## Crystals of three elements and their volume per atom and density

Below you will find 8 crystals of three elements. Their volume per atom and density were computed with PET-OMAD-S in UPET 0.3.1. The mean atomic mass in the table is not a calculated result. It follows directly from the formula.

| crystal | structure | volume per atom (Å³) | density (g/cm³) | mean atomic mass (u) |
|---|---|---|---|---|
| In2AsN | R3m | 21.3 | 6.20 | 80 |
| HfTiB2 | Pmn2_1 | 11.6 | 8.88 | 62 |
| Si5Ge2C3 | C2 | 13.8 | 3.88 | 32 |
| MgSnN2 | P-6m2 | 13.0 | 5.48 | 43 |
| NiPt3Si4 | Pm | 14.1 | 11.11 | 95 |
| Sc2GeTe4 | I-4m2 | 28.0 | 5.70 | 96 |
| LaFe4P12 | Im-3 | 13.7 | 5.23 | 43 |
| Cd5Hg3Te8 | Pm | 34.4 | 6.59 | 137 |

- Crystals with a higher density tend to have a higher mean atomic mass as well, though not in every case.
- Compare HfTiB2 with Sc2GeTe4: HfTiB2 has a higher density (8.88 g/cm³ versus 5.70 g/cm³), and still its mean atomic mass of 62 u is lower than the 96 u of Sc2GeTe4.
- The heavier atoms of Sc2GeTe4 would by themselves make it denser than HfTiB2. It is less dense all the same, because each atom takes up more room, 28.0 Å³ compared with 11.6 Å³.